# Values of lattice parameter a and elastic constant C12 for crystals of space group P3m1

We calculated the lattice parameter a and elastic constant C12 of 9 crystals of space group P3m1 with optB88-vdW, using CP2K, and collected the results in this table.

```
crystal,a (Å),C12 (GPa)
ZnPbTe2,4.427,19.1
Ge3I5Br,4.271,12.8
AlGaSbAs,4.220,34.1
SnSeS,3.852,29.1
HfSeS,3.700,27.3
HgSiPN,3.629,50.8
GeSeS,3.575,40.9
NbWTe2Se2,3.548,36.0
SiSeS,3.429,41.5
```

In most cases, the crystals with a higher elastic constant C12 show a smaller lattice parameter a. AlGaSbAs doesn't follow this tendency: its elastic constant C12 is higher than that of HfSeS (34.1 GPa against 27.3 GPa), yet its lattice parameter a is larger (4.220 Å against 3.700 Å). The highest elastic constant C12 in the table belongs to HgSiPN, at 50.8 GPa, and the lowest elastic constant C12 belongs to Ge3I5Br, at 12.8 GPa.